### Films with (110) faces: computed net spin moment per atom and density of states near the Fermi level

The table below gives the net spin moment per atom and density of states near the Fermi level of 7 films with (110) faces, all calculated with LDA in SIESTA. The geometries come from a prior relaxation with PBEsol.

```
crystal                crystal structure                     film  net moment per atom (μB)  DOS within 0.2 eV of the Fermi level (states/eV per atom)
MnFeCo2(110)                        P4mm                    3.4 Å                     2.349                                                        1.5
Mn2ZnAl(110)                      P4/mmm                    3.8 Å                     1.629                                                        1.2
AlCo2Rh(110)                        Pmmm                    4.2 Å                     0.864                                                        1.1
Mn2AlW(110)                      Heusler                    4.1 Å                     0.686                                                        1.0
Al2Fe3Rh5(110)                         –  10 Å, Al at the surface                     1.266                                                        0.8
Al13Co6Ni3Ag2Ir6(110)                  –   8 Å, Ag at the surface                     0.083                                                        0.6
MnZn2Au(110)                      P4/mmm                    7.8 Å                     0.788                                                        0.6
```

There is a tendency for the net spin moment per atom to be larger in crystals whose density of states near the Fermi level is higher. An exception is AlCo2Rh(110): its density of states near the Fermi level is higher than that of Al2Fe3Rh5(110) (1.1 states/eV per atom against 0.8 states/eV per atom), yet its net spin moment per atom is smaller (0.864 μB against 1.266 μB).